Collected here are the linear thermal expansion coefficient at 300 K, entropy at 298 K and minimum optical phonon frequency of 17 crystals that contain phosphorus, as obtained from PET-OMAD-S calculations in UPET 0.3.1.

| crystal | structure | linear thermal expansion at 300 K (×10⁻⁶/K) | entropy at 298 K (J/(K·mol of atoms)) | min. optical phonon at Γ (cm⁻¹) |
|---|---|---|---|---|
| LiPN2 | I-42d | 6 | 10.2 | 302.7 |
| Al4P3N | P-43m | 3 | 19.0 | 147.4 |
| VP | NiAs type | 8 | 19.2 | 262.8 |
| Ga4PN3 | P-43m | 6 | 19.7 | 150.7 |
| TaNbP2 | Pc | 6 | 24.0 | 122.1 |
| AlPS4 | I-4 | 16 | 25.4 | 95.2 |
| WP | I4_1md | 5 | 25.4 | 113.3 |
| AlGa2InP4 | P-4m2 | 4 | 27.3 | 62.5 |
| Al2InAsP2 | P3m1 | 3 | 27.7 | 53.6 |
| SrLiP | P6_3/mmc | 14 | 29.8 | 92.1 |
| ZnSnP2 | I-42d | 5 | 30.2 | 78.8 |
| BPSe4 | I-4 | 6 | 30.8 | 69.0 |
| CaPd2P2 | I4/mmm | 14 | 31.5 | 78.2 |
| In4AsP3 | R3m | 5 | 33.6 | 39.0 |
| SrP | P-62m | 13 | 33.8 | 97.8 |
| Ga3Sb2P | Imm2 | 7 | 35.1 | 55.7 |
| GaIn2Sb2P | I-4m2 | 6 | 38.9 | 44.9 |

A tendency can be seen for the entropy at 298 K to be lower in crystals whose minimum optical phonon frequency is higher. For SrP and AlGa2InP4 the tendency does not hold. With 97.8 cm⁻¹, the minimum optical phonon frequency of SrP is higher than the 62.5 cm⁻¹ of AlGa2InP4, yet its entropy at 298 K, 33.8 J/(K·mol of atoms), is higher than 27.3 J/(K·mol of atoms).

Averaged over the 3 crystals that contain nitrogen, the entropy at 298 K is 16.3 J/(K·mol of atoms). For the remaining crystals the mean is 29.5 J/(K·mol of atoms). Among these crystals, the highest entropy at 298 K belongs to GaIn2Sb2P (38.9 J/(K·mol of atoms)) and the lowest entropy at 298 K to LiPN2 (10.2 J/(K·mol of atoms)). These calculations leave open whether each crystal can be made. Several may exist only on paper.